For 12 crystals of space group Immm, the formation energy and density were calculated with PBE, using VASP 6.6.1. The results are given in the following table. The mean atomic mass given in the table was not a result of the calculations but followed directly from the chemical formula.

```
crystal     formation energy (eV/atom)  mean atomic mass (u)  density (g/cm³)
Hg5SeS4                          0.038                121.02            9.032
SnPb2TeS2                       -0.424                120.80            6.948
ZnPb2Se3                        -0.465                119.45            7.482
Co3Ir2                           0.045                112.25           14.919
In6Ni4CuAu                      -0.162                 98.68            8.720
W2MoN3                           0.117                 84.28           13.625
TaNb2P3                         -0.558                 76.61            7.729
Ba2PdO3                         -2.002                 71.51            6.660
Zr2HfCN2                        -1.543                 66.83            9.023
ZrHfB4                          -1.018                 52.16            8.562
Ti4NbN5                         -1.594                 35.44            5.975
YSc6N7                          -1.859                 32.62            4.511
```

Of the crystals in the table, W2MoN3 had the highest formation energy, at 0.117 eV/atom, and Ba2PdO3 the lowest, at -2.002 eV/atom. Crystals with a higher density generally also had a higher formation energy. An exception to this tendency was Zr2HfCN2: its density was higher than that of SnPb2TeS2 (9.023 g/cm³ against 6.948 g/cm³), yet its formation energy was lower (-1.543 eV/atom against -0.424 eV/atom). A further exception was ZrHfB4, which had a higher density than ZnPb2Se3 (8.562 g/cm³ against 7.482 g/cm³), yet its formation energy of -1.018 eV/atom was lower than that of ZnPb2Se3, at -0.465 eV/atom. A similar density did not imply a similar formation energy: Hg5SeS4 and Zr2HfCN2, with 9.032 g/cm³ and 9.023 g/cm³, had a formation energy of 0.038 eV/atom and -1.543 eV/atom respectively.